# Work function, energy above the bulk and density of states near the Fermi level for a set of sheets that contain sulfur

For this exercise I calculated the work function, energy above the bulk and density of states near the Fermi level of 13 sheets that contain sulfur with PBE+D3(BJ), running GPAW 26.7.0, and collected the results in the table below.

```
crystal             form  work function (eV)  energy above the bulk (J/m²)  DOS within 0.2 eV of the Fermi level (states/eV per atom)
Hf3Te2Se3S      2 layers                4.92                          0.45                                                        0.2
NbSnS4          3 layers                5.72                          0.43                                                        0.4
TiS2            5 layers                5.83                          0.57                                                        0.2
ScNbS4          3 layers                6.12                          0.52                                                        0.1
TaSnSeS3    single layer                5.38                          0.39                                                        0.4
ZrTaS4          4 layers                5.26                          0.55                                                        0.4
Ta2WS6          2 layers                5.93                          0.58                                                        0.5
Nb2PdS6     single layer                5.65                          0.52                                                        0.2
ReWS4       single layer                4.40                          0.57                                                        0.5
Ta2PdSe2S4  single layer                5.51                          0.52                                                        0.2
NbMoSe2S2   single layer                5.64                          0.61                                                        0.5
ZrHfNbS6    single layer                5.43                          0.47                                                        0.4
ZrMo2S6         2 layers                6.02                          0.56                                                        0.6
```

The largest work function in the table belongs to ScNbS4 (6.12 eV), the smallest to ReWS4 (4.40 eV). The work function and energy above the bulk columns show no clear relation to each other.